Calculated values of longitudinal speed of sound and Poisson's ratio for crystals that contain molybdenum

We calculate the longitudinal speed of sound and Poisson's ratio of 15 crystals that contain molybdenum with PET-MAD-S 1.6 in UPET 0.3.1, and the table below gives the results. We take the mean atomic mass from the formula, not from the calculations.

```
crystal	longitudinal speed of sound (km/s)	mean atomic mass (u)	Poisson's ratio
WMoC (Pca2_1)	5.864	97.3	0.329
NbMoSiC (R3m)	6.887	57.2	0.328
PdMoS4 (Imma)	3.927	55.1	0.309
W2MoS9 (Cmmm)	5.812	62.7	0.293
V3W2MoSi3 (I4mm)	5.975	77.9	0.285
AlMo3 (Immm)	6.312	78.7	0.277
W4Mo3 (Fmm2)	4.865	146.2	0.270
ZrWMoN3 (Cmc2_1)	6.680	68.8	0.268
VMo2N3 (R32)	7.511	47.5	0.266
NbMoCN (P3m1)	7.437	53.7	0.261
HfMoN2 (Pnnm)	6.813	75.6	0.260
VZn6Mo (P4/mmm)	5.380	67.4	0.258
TiMoGe2 (P4mm)	5.791	72.3	0.251
WMoAs2P2 (Cm)	5.875	81.9	0.218
W3MoSi8 (Immm)	6.918	72.7	0.162
```

The Poisson's ratio ranges from 0.162 for W3MoSi8 to 0.329 for WMoC. The longitudinal speed of sound does not follow the Poisson's ratio in any clear way in this set. The mean Poisson's ratio comes to 0.306 for the 3 crystals that contain carbon and to 0.260 for the others.

Calculations of this kind do not show whether all of these crystals can be made, and some exist only on paper.